Calculations with PBE+D3 in CP2K supply the volume per atom, minimum direct gap and effective electron mass of 11 crystals that contain boron, which the following table sets side by side. One column, the mean atomic mass, stands apart: the formula determines it, not the calculations. Calculations like these say nothing about whether each crystal can be made, and some of the crystals are purely theoretical.

| crystal | mean atomic mass (u) | volume per atom (Å³) | minimum direct gap (eV) | electron mass (mₑ) |
|---|---|---|---|---|
| BPO4 (I-4) | 17.63 | 10.6 | 7.59 | 0.585 |
| AlBN2 (R3m) | 16.45 | 8.2 | 4.01 | 0.423 |
| Ca4B3SbO10 (Cm) | 26.36 | 13.0 | 3.42 | 0.881 |
| Zn4B3SbO10 (Cm) | 31.98 | 11.6 | 3.03 | 0.882 |
| B3SbAsP (P3m1) | 43.35 | 14.5 | 1.47 | 0.319 |
| Al2B2AsN3 (Pmm2) | 24.07 | 14.0 | 1.15 | 0.378 |
| GaBSbAs (R3m) | 69.30 | 20.9 | 0.78 | 0.308 |
| B2PN (P-4m2) | 16.65 | 8.7 | 0.53 | 0.292 |
| AlB5As6 (P-62m) | 44.21 | 19.7 | 0.53 | 0.323 |
| AlBAs2 (R3m) | 46.91 | 18.5 | 0.52 | 0.128 |
| Al5B2As5P2 (R3m) | 42.36 | 19.8 | 0.46 | 0.127 |

The effective electron mass ranges from 0.127 mₑ for Al5B2As5P2 up to 0.882 mₑ for Zn4B3SbO10. Where the minimum direct gap is larger, the effective electron mass tends to be larger too. With a minimum direct gap of 7.59 eV, BPO4 outranks Zn4B3SbO10 at 3.03 eV. Its effective electron mass, however, comes out smaller: 0.585 mₑ for BPO4 against 0.882 mₑ for Zn4B3SbO10. On average, the effective electron mass comes to 0.783 mₑ for the 3 crystals that contain oxygen and to 0.287 mₑ for the rest.